This table brings together the net spin moments per atom of 10 crystals of two elements. The numbers come from calculations with OFR2 in VASP. All calculations start from structures relaxed earlier with PBEsol. Mean atomic masses are included for reference. They come from the formulas, not from the calculations.

```
crystal,net moment per atom (μB),mean atomic mass (u)
Co3N2 (I4/mmm),0.18,40.96
AlNi3 (Cu3Au type),0.20,50.77
CoCu5 (C2/m),0.26,62.78
NbFe3 (Cu3Au type),0.75,65.11
TaFe3 (Cu3Au type),0.75,87.12
CoCu (Amm2),0.82,61.24
Fe3N2 (I4/mmm),1.17,39.11
Mn3N2 (I4/mmm),1.37,38.57
Fe6Si (R-3m),1.78,51.88
FeCo (Amm2),1.97,57.39
```

The net spin moment per atom spans from 0.18 μB for Co3N2 up to 1.97 μB for FeCo. There is no clear link between the net spin moment per atom and the mean atomic mass in these results. For the 5 entries that contain iron, the mean net spin moment per atom comes to 1.28 μB, while the remaining crystals average 0.57 μB.